Point defects in crystals that contain sulfur: distance to the site's neighbours and maximum gap near the Fermi level

The numbers below are calculated, not measured. They give distance to the site's neighbours and maximum gap near the Fermi level for 10 point defects in crystals that contain sulfur, from rVV10 runs in the unnamed plane-wave code.

```
crystal   crystal structure                      defect  mean distance to neighbours (Å)  max. gap near the Fermi level (eV)
PtS2              CdI2 type  In-doped, cell of 27 atoms                             2.63                                0.31
Ge2SeS               Pmn2_1   I-doped, cell of 32 atoms                             3.02                                0.84
WMo3S8                 Imm2  Cr-doped, cell of 24 atoms                             2.36                                0.54
W4Se7S                   Pm   I-doped, cell of 24 atoms                             2.84                                0.68
WMoSe2S2               P3m1  As-doped, cell of 36 atoms                             2.58                                0.25
GeS                    Pnma                    6.25% Si                             2.55                                0.49
GaS                    R-3m  Te-doped, cell of 52 atoms                             2.65                                0.98
GeS2               P4_2/nmc  Pb-doped, cell of 54 atoms                             2.54                                0.50
W2Se3S                 P3m1  Cl-doped, cell of 24 atoms                             2.58                                0.61
SiS2                 P2_1/c                    12.5% In                             2.51                                2.41
```

Sorting by distance to the site's neighbours doesn't put the maximum gaps near the Fermi level in any clear order. For distance to the site's neighbours, I-doped Ge2SeS is at the top with 3.02 Å. Cr-doped WMo3S8 is at the bottom with 2.36 Å.